The table lists the distance to the site's neighbours and maximum atomic spin moment of 6 point defects in crystals that contain nitrogen, which we calculate with PBEsol in the unnamed code.

```json
[
  {"crystal": "MgMnMo2N4", "crystal structure": "P-3m1", "defect": "Cd-doped, cell of 32 atoms", "mean distance to neighbours (Å)": 2.278, "max. spin moment of an atom (μB)": 1.680},
  {"crystal": "GaN", "crystal structure": "zinc blende", "defect": "Se-doped, cell of 32 atoms", "mean distance to neighbours (Å)": 2.191, "max. spin moment of an atom (μB)": 0.332},
  {"crystal": "Ge2N2O", "crystal structure": "Cmc2_1", "defect": "In-doped, cell of 40 atoms", "mean distance to neighbours (Å)": 2.065, "max. spin moment of an atom (μB)": 0.185},
  {"crystal": "Li2MnN2", "crystal structure": "P-3m1", "defect": "4.17% C", "mean distance to neighbours (Å)": 1.985, "max. spin moment of an atom (μB)": 2.473},
  {"crystal": "Ge3N4", "crystal structure": "P31c", "defect": "C-doped, cell of 28 atoms", "mean distance to neighbours (Å)": 1.895, "max. spin moment of an atom (μB)": 0.420},
  {"crystal": "BN", "crystal structure": "–", "defect": "C-doped, sheet, cell of 32 atoms", "mean distance to neighbours (Å)": 1.509, "max. spin moment of an atom (μB)": 0.209}
]
```

Among the crystals, Cd-doped MgMnMo2N4 reaches the largest distance to the site's neighbours with 2.278 Å, while C-doped BN shows the smallest distance to the site's neighbours with 1.509 Å. We find no clear connection between the distance to the site's neighbours and the maximum atomic spin moment here.